Listed here are the formation energy, minimum direct gap and density of 12 crystals that contain oxygen, each value calculated with PBEsol in the unnamed code.

| crystal | structure | formation energy (eV/atom) | minimum direct gap (eV) | density (g/cm³) |
|---|---|---|---|---|
| SrTiO3 | R3c | −3.259 | 2.1 | 5.17 |
| Ba3Y2O6 | I4/mmm | −3.051 | 2.7 | 5.69 |
| Hf3SnO8 | Pmm2 | −3.036 | 2.8 | 9.73 |
| MgO | P6_3/mmc | −2.704 | 3.3 | 3.02 |
| Ba2ScSbO6 | P4/mmm | −2.695 | 0.8 | 6.45 |
| KLiTa2O6 | R32 | −2.684 | 2.6 | 7.00 |
| ZrHf2Pb3O9 | Cm | −2.557 | 3.0 | 9.37 |
| CaCr2O4 | I4_1/amd | −2.284 | 1.5 | 4.55 |
| SnO2 | rutile | −1.739 | 0.9 | 6.85 |
| Zn3CdO4 | Pm | −1.332 | 0.3 | 6.07 |
| K2PbO3 | Cmcm | −1.253 | 1.2 | 4.94 |
| GaCuO2 | Pna2_1 | −1.206 | 0.2 | 5.88 |

The minimum direct gap of MgO, 3.3 eV, is the largest in the table, and that of GaCuO2, 0.2 eV, is the smallest. I find that a larger minimum direct gap usually goes with a lower formation energy here. One deviation concerns ZrHf2Pb3O9 and SrTiO3: with 3.0 eV against 2.1 eV, ZrHf2Pb3O9 has the larger minimum direct gap, yet its formation energy, −2.557 eV/atom, is higher than the −3.259 eV/atom of SrTiO3. Compared with Ba2ScSbO6, CaCr2O4 is also out of line. Its minimum direct gap is larger (1.5 eV against 0.8 eV), whereas its formation energy is higher (−2.284 eV/atom against −2.695 eV/atom).

Calculations of this kind do not show whether all of these crystals can be made, and some of them exist only on paper.